Calculated density of states near the Fermi level, distance to the site's neighbours and change in volume per atom, point defects in crystals that contain ruthenium

The density of states near the Fermi level, distance to the site's neighbours and change in volume per atom given here for 9 point defects in crystals that contain ruthenium came from HSE12s calculations run in the unnamed code.

```
crystal   crystal structure                      defect  DOS within 0.4 eV of the Fermi level (states/eV per atom)  mean distance to neighbours (Å)  change in volume (%)
RuSi              CsCl type  Mn-doped, cell of 32 atoms                                                       0.10                            2.428                  -1.0
NbAlRu2             Heusler  Si-doped, cell of 32 atoms                                                       0.16                            2.618                  -0.6
Ti4AlRu5             P4/mmm                       5% Hf                                                       0.19                            2.842                   0.8
MnRu2Sb             Heusler  Fe-doped, cell of 32 atoms                                                       0.27                            2.643                  -0.5
BaRuO3                 R-3m  Sb-doped, cell of 30 atoms                                                       0.32                            1.972                   2.8
Mg3Sc2Ru             P4/mmm  Cd-doped, cell of 54 atoms                                                       0.35                            3.147                  -0.4
AlRu              CsCl type                    6.25% Sb                                                       0.51                            2.591                   1.4
Ru                      hcp  Au-doped, cell of 36 atoms                                                       0.61                            2.705                   0.8
VRu               CsCl type  Nb-doped, cell of 32 atoms                                                       0.68                            2.771                   2.1
```

The change in volume per atom was largest for Sb-doped BaRuO3 and smallest for Mn-doped RuSi, with values of 2.8 % and -1.0 %. A larger change in volume per atom tended to go with a higher density of states near the Fermi level in this table. Not every pair followed it. Sb-doped BaRuO3 had a larger change in volume per atom than Au-doped Ru (2.8 % against 0.8 %), but a density of states near the Fermi level of 0.32 states/eV per atom, which was lower than the 0.61 states/eV per atom of Au-doped Ru.